## On the Fermi velocity and density of crystals that contain molybdenum

The table below collects the Fermi velocity and density of 11 crystals that contain molybdenum, all of which were calculated with rev-vdW-DF2 in CP2K.

```
crystal                mean Fermi velocity (×10⁵ m/s)  density (g/cm³)
AlMo (Cmmm)                                      6.12              6.7
ZrMoSiGe (Pmmm)                                  5.28              7.1
RuMoSi (half-Heusler)                            3.53              7.6
MoAs2 (I4/mmm)                                   5.32              8.2
MoB (Cmcm)                                       5.86              8.5
NbMo2 (I4/mmm)                                   7.47              9.6
AgMo (Pmma)                                      3.87             10.3
Ti2PtMo (Heusler)                                3.39             10.5
TaMoN2 (P-6m2)                                   4.71             12.1
Ta3Mo (Fm-3m)                                    6.11             15.3
TaW2Mo (F-43m)                                   7.53             16.5
```

Within this set, TaW2Mo has the highest density, at 16.5 g/cm³, whereas AlMo has the lowest density, at 6.7 g/cm³. For the crystals considered here, knowing the Fermi velocity says little about the density, as no consistent relation between them can be seen.